**A survey of elemental crystals by calculated density and volume per atom**

Listed below are 8 elemental crystals, each with its density and volume per atom as calculated with PBEsol+SOC in the unnamed plane-wave code.

| crystal | density (g/cm³) | volume per atom (Å³) |
|---|---|---|
| Pd (fcc) | 12.113 | 14.6 |
| Si (diamond) | 2.326 | 20.1 |
| Nb (bcc) | 8.805 | 17.5 |
| Ba (bcc) | 3.925 | 58.1 |
| Sb (R-3m) | 6.694 | 30.2 |
| Rb (bcc) | 1.612 | 88.0 |
| Ga (C2/c) | 6.407 | 18.1 |
| In (I4/mmm) | 7.476 | 25.5 |

Crystals with a higher density mostly have a smaller volume per atom. One exception is Sb: its density is higher than that of Si (6.694 g/cm³ against 2.326 g/cm³), yet its volume per atom, 30.2 Å³, is larger than that of Si, 20.1 Å³. Although the atoms of Sb take up more room than those of Si, their mean mass is higher, 121.76 u against 28.09 u, and this makes Sb the denser crystal. Between Pd and Rb lies the full spread in volume per atom, from 14.6 Å³ to 88.0 Å³.